**Calculated change in volume per atom and distance to the site's neighbours of point defects in crystals that contain ruthenium**

This table covers 11 point defects in crystals that contain ruthenium. For each, it gives the change in volume per atom and distance to the site's neighbours. We calculated them with MACE-MPA-0 in MACE.

| crystal | crystal structure | defect | change in volume (%) | mean distance to neighbours (Å) |
|---|---|---|---|---|
| YRu3B2 | P6/mmm | 16.7% P | 3.4 | 2.2682 |
| Ru2SiGe | P4/mmm | 25% As | 1.6 | 2.5865 |
| CoRu2Sn | Heusler | Mo-doped, cell of 32 atoms | 0.3 | 2.6557 |
| Al7Ni6Ru | P4/mmm | 8.33% Fe | -0.3 | 2.6621 |
| RuTeSe | Pmn2_1 | As-doped, cell of 24 atoms | -0.3 | 2.5747 |
| Ir3Ru7 | P3m1 | 4.76% Mn | -0.4 | 2.6763 |
| Sr2HfRuO6 | C2/m | Ag-doped, cell of 40 atoms | -0.7 | 2.9238 |
| RuSi | P2_13 | Fe-doped, cell of 32 atoms | -0.8 | 2.6635 |
| Ru6WMo | P-6m2 | Ni-doped, cell of 24 atoms | -1.0 | 2.7145 |
| Al8Cu6IrRu | Cmmm | 16.7% Ni | -1.2 | 2.7142 |
| Y2CoRu3 | R-3m | 25% Hf | -2.6 | 3.0932 |

The smallest change in volume per atom belongs to Y2CoRu3 with 25% Hf (-2.6 %). The largest belongs to YRu3B2 with 16.7% P (3.4 %). Crystals with a larger change in volume per atom mostly have a smaller distance to the site's neighbours. Ag-doped Sr2HfRuO6 and Al8Cu6IrRu with 16.7% Ni break the pattern. The change in volume per atom is -0.7 % for Ag-doped Sr2HfRuO6 and -1.2 % for Al8Cu6IrRu with 16.7% Ni. The distance to the site's neighbours is 2.9238 Å for Ag-doped Sr2HfRuO6 and 2.7142 Å for Al8Cu6IrRu with 16.7% Ni, so that of Ag-doped Sr2HfRuO6 is larger.